This table gives calculated values of the density of states near the Fermi level, lattice parameter c and volume per atom for 6 crystals of space group P-6m2, with every calculation done in VASP at the revPBE level.

| crystal | DOS within 0.2 eV of the Fermi level (states/eV per atom) | c (Å) | volume per atom (Å³) |
|---|---|---|---|
| Mg2MoN2F | 0.41 | 8.8493 | 11.9 |
| Mg2MoIN2 | 0.47 | 11.4951 | 16.1 |
| Mg2MoN2Cl | 0.49 | 9.6502 | 13.7 |
| HfAlWC | 0.54 | 13.9708 | 14.9 |
| TiAlWC | 0.56 | 13.6934 | 13.7 |
| ZrAlWC | 0.56 | 14.0349 | 15.3 |

A mean density of states near the Fermi level of 0.46 states/eV per atom is found for the 3 crystals that contain molybdenum, against 0.55 states/eV per atom for all the others. The density of states near the Fermi level and the lattice parameter c appear to be linked, since a higher density of states near the Fermi level generally comes with a larger lattice parameter c in this set. When Mg2MoN2Cl and Mg2MoIN2 are compared, the tendency is reversed: Mg2MoN2Cl has the higher density of states near the Fermi level, 0.49 states/eV per atom against 0.47 states/eV per atom, yet its lattice parameter c is smaller, 9.6502 Å against 11.4951 Å. Compared with measurements, revPBE usually predicts slightly larger volumes and hence slightly lower densities.